Crystals that contain nitrogen and their calculated maximum atomic orbital moment and net spin moment per atom

Listed below are maximum atomic orbital moment and net spin moment per atom for 9 crystals that contain nitrogen. None of the values is measured, since all come from PBEsol+SOC calculations in VASP. The crystal structures were relaxed beforehand with r2SCAN.

| crystal | max. orbital moment of an atom (μB) | net moment per atom (μB) |
|---|---|---|
| TiTaCN (P-6m2) | 0.006 | 0.1 |
| Ti3VN4 (Pm-3m) | 0.014 | 0.1 |
| HfNbV2N4 (P4/mmm) | 0.015 | 0.3 |
| Ti3CrN4 (Pm-3m) | 0.026 | 0.3 |
| TiCr3N4 (Pm-3m) | 0.034 | 0.9 |
| CrN (rock salt) | 0.036 | 1.2 |
| TiCrN2 (P4/mmm) | 0.036 | 0.6 |
| In2Co6CN (Fm-3m) | 0.041 | 0.5 |
| Co3InN (Pm-3m) | 0.043 | 0.5 |

The maximum atomic orbital moment ranges from 0.006 μB for TiTaCN to 0.043 μB for Co3InN. In most cases, a larger maximum atomic orbital moment goes with a larger net spin moment per atom. One exception concerns In2Co6CN and TiCr3N4. Of the two, In2Co6CN has the larger maximum atomic orbital moment, at 0.041 μB compared with 0.034 μB. Its net spin moment per atom of 0.5 μB is nevertheless smaller than the 0.9 μB found for TiCr3N4.